The table lists the band gap, lattice parameter a and formation energy of 6 crystals of space group I-4m2 that contain tellurium, calculated with rev-vdW-DF2 in CP2K.

| crystal | band gap (eV) | a (Å) | formation energy (eV/atom) |
|---|---|---|---|
| ZnCd2Te3 | 0.603 | 4.5674 | −0.40 |
| ZnPb2Te3 | 0.286 | 4.6606 | −0.20 |
| CdHg4Te5 | 0.000 | 4.7282 | −0.14 |
| Sc2GeTe4 | 0.162 | 5.9056 | −0.93 |
| GeSb2Te4 | 0.000 | 6.1619 | 0.00 |
| GeBi2Te4 | 0.000 | 6.2785 | −0.07 |

A similar lattice parameter a does not imply a similar band gap, as seen for ZnPb2Te3 (4.6606 Å, 0.286 eV) and CdHg4Te5 (4.7282 Å, 0.000 eV). For most crystals in the table, a larger lattice parameter a is accompanied by a smaller band gap. Against this tendency, the band gap of Sc2GeTe4 (0.162 eV) is larger than that of CdHg4Te5 (0.000 eV), even though the lattice parameter a of Sc2GeTe4 (5.9056 Å) is larger than that of CdHg4Te5 (4.7282 Å). When the table is divided into the 3 crystals that contain germanium and the rest, mean values of the band gap of 0.054 eV and 0.296 eV are found.